The table below lists the transverse speed of sound and elastic constant C12 of 20 crystals of space group P-6m2, which I calculated with SevenNet-0 in SevenNet.

\begin{tabular}{lrr}
\hline
crystal & transverse speed of sound (km/s) & C12 (GPa) \\
\hline
Cs2TiPCl & 1.4 & 24.9 \\
InCu2Sb & 1.4 & 74.9 \\
NaLiHg & 1.1 & 8.9 \\
ZrMo3N4 & 2.5 & 256.7 \\
Zn2PBr & 1.9 & 54.8 \\
Al5CuIr & 2.2 & 100.4 \\
TiCo2Ag & 2.1 & 132.2 \\
Fe2CoPd & 2.0 & 171.8 \\
Co3Cu & 2.3 & 182.5 \\
HfTiN2 & 3.5 & 197.1 \\
Zr2V & 1.8 & 89.2 \\
ScAlIn2O6 & 3.4 & 154.8 \\
VMo2N3 & 3.5 & 242.9 \\
In3Cu5 & 1.3 & 106.2 \\
Ta3V2N5 & 2.5 & 207.9 \\
TaRh6Mo & 2.1 & 204.3 \\
YFePt4 & 1.8 & 128.7 \\
Zr3Hf4Al & 1.2 & 92.0 \\
Cu7Ag & 2.1 & 112.5 \\
ZrTaSe2 & 1.9 & 51.0 \\
\hline
\end{tabular}

I find the highest elastic constant C12 for ZrMo3N4, at 256.7 GPa, and the lowest for NaLiHg, at 8.9 GPa. Broadly, I see transverse speed of sound and elastic constant C12 rising and falling together here, in the sense that a higher transverse speed of sound tends to come with a higher elastic constant C12. Compare ZrTaSe2 and In3Cu5. The transverse speed of sound is 1.9 km/s for ZrTaSe2 and 1.3 km/s for In3Cu5, the elastic constant C12 51.0 GPa and 106.2 GPa. Here the crystal with the higher transverse speed of sound has the lower elastic constant C12, contrary to the trend. Here is another case that does not fit. Compared with Fe2CoPd, Al5CuIr has the higher transverse speed of sound, 2.2 km/s against 2.0 km/s, and still its elastic constant C12 is lower: 100.4 GPa as opposed to 171.8 GPa.